This table holds calculated values, not measured ones: the mean nearest-neighbour distance and surface energy of 14 films with (001) faces, obtained with MACE-MPA-0 in MACE 0.3.16.

\begin{tabular}{lrrrr}
\hline
crystal & crystal structure & film & mean nearest-neighbour distance (Å) & surface energy (J/m²) \\
\hline
Sr(001) & fcc & 12.0 Å & 4.2471 & 0.280 \\
Ba2CuO3(001) & Immm & 13.0 Å & 2.2118 & 0.420 \\
CaAg(001) & Cmcm & 7.0 Å & 3.0169 & 0.579 \\
ScTaO4(001) & C2/m & 19.5 Å & 1.9505 & 0.625 \\
PdSi(001) & P2\_13 & 4.8 Å & 2.4671 & 0.655 \\
Mg2Zn(001) & C2/m & 21.3 Å & 2.8030 & 0.681 \\
Al12Mo(001) & Im-3 & 3.8 Å & 2.7109 & 1.245 \\
TiO2(001) & rutile & 4.4 Å & 1.8831 & 1.744 \\
PaC2(001) & I4/mmm & 15.2 Å & 1.6853 & 1.872 \\
Pd2Pt3(001) & C2/m & 13.1 Å & 2.7456 & 1.921 \\
CoRu(001) & P2/m & 19.1 Å & 2.5243 & 2.136 \\
Fe(001) & fcc & 3.5 Å & 2.4421 & 2.150 \\
Cr(001) & bcc & 8.5 Å & 2.4479 & 3.430 \\
IrRu(001) & Pmmn & 4.7 Å & 2.6204 & 3.459 \\
\hline
\end{tabular}

The highest surface energy in the table belongs to IrRu(001), at 3.459 J/m², and the lowest to Sr(001), at 0.280 J/m². The surface energy and the mean nearest-neighbour distance do not appear to be related in any clear way here.